# Calculated ionisation energy, band gap and electron affinity of films that contain oxygen

Below are 11 films that contain oxygen with their ionisation energy, band gap and electron affinity. All values were calculated with PBE+D3(BJ) in CP2K. I should mention that the crystal structures were relaxed beforehand with PBEsol, not with the method used here.

| crystal | crystal structure | film | ionisation energy (eV) | band gap (eV) | electron affinity (eV) |
|---|---|---|---|---|---|
| GaCuO2(11-20) | P6_3/mmc | 7.4 Å | 4.642 | 0.6 | 4.075 |
| Al2O3(100) | C2/m | 11.5 Å | 7.139 | 4.5 | 2.616 |
| Ga3NO3(0001) | P6_3/m | 7.8 Å | 5.315 | 0.8 | 4.553 |
| Bi2SeO2(101) | I4/mmm | 3.7 Å | 5.061 | 1.6 | 3.488 |
| AlBiO3(11-20) | R-3 | 10.1 Å | 5.901 | 2.5 | 3.407 |
| Mg3ZnO4(110) | P4/mmm | 10.6 Å | 4.808 | 2.4 | 2.387 |
| LuGaO3(001) | C2/m | 17.9 Å | 6.401 | 1.7 | 4.701 |
| K2HgO2(100) | I4/mmm | 5.8 Å | 3.023 | 0.5 | 2.550 |
| ZnO(10-10) | wurtzite | 5.6 Å | 5.893 | 1.4 | 4.541 |
| KLaC2O6(100) | Pmn2_1 | 7.7 Å | 5.655 | 3.3 | 2.370 |
| Ga2O3(0001) | R-3c | 6.7 Å | 7.281 | 3.1 | 4.142 |

The band gap is largest for Al2O3(100), at 4.5 eV, and smallest for K2HgO2(100), at 0.5 eV. Broadly, the higher the ionisation energy, the larger the band gap, though the rule is not strict.

There are exceptions, such as LuGaO3(001) compared with KLaC2O6(100). The ionisation energy is higher for LuGaO3(001), at 6.401 eV rather than 5.655 eV, and yet the band gap is smaller, at 1.7 eV rather than 3.3 eV. ZnO(10-10) is another exception: its ionisation energy is higher than that of Mg3ZnO4(110) (5.893 eV against 4.808 eV), yet its band gap is smaller (1.4 eV against 2.4 eV).